We ran HSE06 calculations in the unnamed code on 7 crystals of space group P4/mbm, and the table shows the resulting lattice parameters a. The mean atomic mass in the table was not calculated but simply worked out from each formula.

```
crystal  a (Å)  mean atomic mass (u)
Hf3B2    6.459                   111
PbSeS    6.299                   106
SnSeS    6.235                    77
Ti2WSi2  6.487                    67
GeSeS    5.998                    61
Nb3B2    6.178                    60
SiSeS    5.914                    46
```

On the whole, the mean atomic mass follows the lattice parameter a: where the lattice parameter a is larger, the mean atomic mass tends to be higher too. One exception to this is Ti2WSi2, which has a larger lattice parameter a than PbSeS (6.487 Å against 6.299 Å), yet its mean atomic mass of 67 u is lower than the 106 u of PbSeS. The series SiSeS 5.914 Å, GeSeS 5.998 Å, SnSeS 6.235 Å, PbSeS 6.299 Å replaces one element by the next heavier one in its group, and the lattice parameter a increases each time. Looking at the lattice parameter a, the values span from 5.914 Å for SiSeS to 6.487 Å for Ti2WSi2. Averaged over the 4 crystals that contain sulfur, the lattice parameter a is 6.112 Å, compared with 6.375 Å for the rest.